**A table of minimum direct gap, electron affinity and ionisation energy for films that contain indium**

For 7 films that contain indium we list here the minimum direct gap, electron affinity and ionisation energy, which were obtained from calculations with r2SCAN, carried out in VASP. The crystal structures used here had been relaxed beforehand with PBEsol.

| crystal | crystal structure | film | minimum direct gap (eV) | electron affinity (eV) | ionisation energy (eV) |
|---|---|---|---|---|---|
| InN(10-10) | wurtzite | 12.3 Å | 0.4 | 4.90 | 5.3 |
| In3SbAsP(010) | Imm2 | 6.5 Å | 0.9 | 4.52 | 4.9 |
| Ga4InP5(11-20) | R3m | 7.8 Å | 1.9 | 4.07 | 5.6 |
| InTe(101) | I4/mcm | 5.4 Å | 0.7 | 4.02 | 4.8 |
| LiInO2(11-20) | R-3m | 6.4 Å | 2.0 | 3.78 | 5.8 |
| Ga4InSbAs4(11-20) | R3m | 4.1 Å | 1.9 | 3.64 | 5.3 |
| AlGaIn3P5(010) | Imm2 | 4.0 Å | 1.9 | 3.64 | 5.6 |

A tendency can be seen between the two properties, in that a higher ionisation energy usually comes with a larger minimum direct gap. The tendency does not hold everywhere. Compared with In3SbAsP(010), InN(10-10) has the higher ionisation energy (5.3 eV against 4.9 eV) but a minimum direct gap that is smaller, 0.4 eV against 0.9 eV. The 3 crystals that contain gallium have a mean minimum direct gap of 1.9 eV, whereas the others average 1.0 eV. Of the crystals listed, LiInO2(11-20) has the largest minimum direct gap, 2.0 eV, and InN(10-10) the smallest, at 0.4 eV.